The following table reports calculated band gap, mean nearest-neighbour distance and formation energy for 9 crystals of space group Cm that contain oxygen, obtained with rVV10 in the unnamed plane-wave code. The mean atomic mass is determined by the composition and is therefore not an outcome of the calculations.

| crystal | band gap (eV) | mean nearest-neighbour distance (Å) | formation energy (eV/atom) | mean atomic mass (u) |
|---|---|---|---|---|
| Zn5Ge3O8 | 0.0 | 1.9504 | -1.2088 | 42.0 |
| GeSnO2 | 1.4 | 2.0197 | -1.2378 | 55.8 |
| Mg3GeO4 | 2.0 | 2.0377 | -2.3611 | 26.2 |
| GeSn3O4 | 1.4 | 2.1007 | -1.2810 | 61.6 |
| GePb3O4 | 1.5 | 2.1476 | -1.2138 | 94.8 |
| Cd3Sn5O8 | 0.4 | 2.1517 | -1.2217 | 66.2 |
| CdSnO2 | 0.8 | 2.2029 | -1.2015 | 65.8 |
| SnPbO2 | 1.4 | 2.2055 | -1.2698 | 89.5 |
| W3Te5O | 0.7 | 2.4682 | -0.2204 | 133.9 |

Among the crystals considered, W3Te5O has the largest mean nearest-neighbour distance (2.4682 Å), whereas Zn5Ge3O8 has the smallest mean nearest-neighbour distance (1.9504 Å). The mean atomic mass and the mean nearest-neighbour distance are positively correlated: where the mean atomic mass is higher, the mean nearest-neighbour distance is usually larger too. For GePb3O4 and CdSnO2 the trend is reversed: GePb3O4 has the higher mean atomic mass of the two (94.8 u against 65.8 u), while its mean nearest-neighbour distance is smaller (2.1476 Å against 2.2029 Å).